The table below gives the change in volume per atom, density of states near the Fermi level and maximum atomic spin moment of 6 point defects in crystals that contain boron, calculated with PBE in VASP.

| crystal | crystal structure | defect | change in volume (%) | DOS within 0.4 eV of the Fermi level (states/eV per atom) | max. spin moment of an atom (μB) |
|---|---|---|---|---|---|
| FeCoB | Fmmm | 12.5% C | -0.085 | 0.87 | 1.992 |
| LiBC5 | Amm2 | 25% Ni | -2.332 | 0.11 | 0.502 |
| CeB6 | Pm-3m | Nd-doped, cell of 28 atoms | 0.065 | 0.75 | 3.105 |
| FeB4 | Pnnm | 12.5% P | 15.589 | 0.38 | 0.663 |
| Mg3FeB8 | Cmmm | Cu-doped, cell of 24 atoms | -0.950 | 0.34 | 1.634 |
| Zr2FeB2 | P4/mbm | 25% C | -1.738 | 0.49 | 0.840 |

At 0.87 states/eV per atom, the density of states near the Fermi level of FeCoB with 12.5% C is the highest in the set. At the other end is LiBC5 with 25% Ni, with 0.11 states/eV per atom. Crystals with a higher density of states near the Fermi level tend to have a larger maximum atomic spin moment as well. One exception is FeCoB with 12.5% C. Its density of states near the Fermi level of 0.87 states/eV per atom is higher than the 0.75 states/eV per atom of Nd-doped CeB6, but its maximum atomic spin moment, 1.992 μB, is smaller than that of Nd-doped CeB6, 3.105 μB.